### The interlayer binding energy and ionisation energy of selected sheets that contain selenium, as calculated

Each row of the table corresponds to one of 8 sheets that contain selenium and gives its interlayer binding energy and ionisation energy. The values were calculated with PBE+D3(BJ) using GPAW.

| crystal | form | binding energy of the two layers (J/m²) | ionisation energy (eV) |
|---|---|---|---|
| Sb2Se3 | turned 180°, Se over a deeper Se | 0.3890 | 5.15 |
| MoSe2 | parallel, Se over Se | 0.3534 | 5.27 |
| Bi2TeSe2 | turned 180°, Se over Te | 0.3829 | 5.47 |
| GaSe | turned 180°, Se over Se | 0.1955 | 5.60 |
| Bi2Se3 | parallel, Se over Se | 0.2209 | 5.66 |
| HfSeS | parallel, S over Hf | 0.3488 | 5.71 |
| ZrSeS | turned 180°, S over S | 0.3759 | 5.76 |
| HfSe2 | turned 180°, Se over a hollow | 0.4315 | 6.05 |

No clear trend connects the interlayer binding energy with the ionisation energy here.